## Summary of density and volume per atom across crystals that contain copper

Calculated density and volume per atom for 11 crystals that contain copper are tabulated here. Method: PBE, program: VASP 6.6.1. Unlike the other columns, the mean atomic mass needs no calculation: the formula fixes it.

```
crystal              density (g/cm³)  mean atomic mass (u)  volume per atom (Å³)
NaCuH3 (P2_1)                    3.5                 17.91                   8.6
Al3Cu (Cmmm)                     4.0                 36.12                  15.1
Al2Cu (CdI2 type)                4.3                 39.17                  15.3
CaCu3C2 (I4/mmm)                 4.2                 42.46                  16.8
NbCuP2 (P4/mmm)                  5.6                 54.60                  16.2
Sc2Cu3 (Pm-3m)                   4.6                 56.11                  20.5
NiCu5 (P-3m1)                    8.9                 62.74                  11.8
MnCuAs (P4/nmm)                  7.3                 64.47                  14.6
Cu5Mo (P-3m1)                    8.9                 68.95                  12.9
Cu3As3Te (Pm-3m)                 6.6                 77.57                  19.5
Cu2Pt (cubic Laves)             13.6                107.39                  13.1
```

Sc2Cu3 has the largest volume per atom (20.5 Å³), NaCuH3 the smallest (8.6 Å³). No clear link between the volume per atom and the density is visible here. Density in g/cm³ equals mean atomic mass in u over volume per atom in Å³, times 1.6605. Cu5Mo and Cu2Pt have nearly the same volume per atom (12.9 Å³ and 13.1 Å³), but their density differs clearly: 8.9 g/cm³ against 13.6 g/cm³.